# Crystals of space group I4/mmm: formation energy and maximum zone-centre phonon frequency without LO shift

The formation energy and maximum zone-centre phonon frequency without LO shift listed here for 11 crystals of space group I4/mmm are calculated values. We obtained them with SevenNet-0 in SevenNet 0.13.0.

```
crystal      formation energy (eV/atom)  max. phonon at Γ, no LO shift (cm⁻¹)
Fe2NiPt                          -0.115                                   214
CoNi2Ge6                         -0.212                                   215
TiAl2Co                          -0.370                                   314
Zr2Au                            -0.414                                   191
YScAl2As4                        -0.763                                   220
Na2HgS2                          -0.774                                   390
LuRu2Si2                         -0.908                                   394
Y2CuS4                           -1.317                                   443
Sr2Ti2P2OF2                      -2.415                                   438
Zr2GeO6                          -2.519                                   629
Ba2NbO4                          -2.749                                   482
```

As a rule, the formation energy is lower where the maximum zone-centre phonon frequency without LO shift is higher. This is a tendency, not a strict law. Compare CoNi2Ge6 with Zr2Au. Although CoNi2Ge6 has the higher maximum zone-centre phonon frequency without LO shift (215 cm⁻¹, against 191 cm⁻¹), its formation energy of -0.212 eV/atom is higher than the -0.414 eV/atom of Zr2Au.